Each row is one of 14 crystals that contain phosphorus. The Young's modulus and band gap come from calculations with PBE. The program was GPAW.

| crystal | Young's modulus (GPa) | band gap (eV) |
|---|---|---|
| Al2In2As3P (Pmm2) | 85 | 0.701 |
| AlIn2As2P (P3m1) | 81 | 0.348 |
| Ga4As3P (Pmm2) | 104 | 0.426 |
| Al2TlP3 (I-4m2) | 97 | 1.073 |
| Ti2PBr (P-6m2) | 149 | 0.000 |
| Al2AsP (P2_1/m) | 98 | 0.446 |
| YScP2O8 (I-4m2) | 170 | 4.197 |
| Ta2AsP (P-6m2) | 290 | 0.000 |
| Y4PS3 (Pm-3m) | 138 | 0.000 |
| Al4As3P (P-43m) | 104 | 1.388 |
| Ga3BP4 (P-43m) | 149 | 1.077 |
| Na3PSe4 (P-42_1c) | 21 | 1.116 |
| InP (WC type) | 58 | 0.000 |
| CaMgTi2P4 (P4/mmm) | 128 | 0.000 |

The highest Young's modulus belongs to Ta2AsP, with 290 GPa. The lowest Young's modulus belongs to Na3PSe4, with 21 GPa. The band gap says little about the Young's modulus here. The two do not follow each other in any clear way.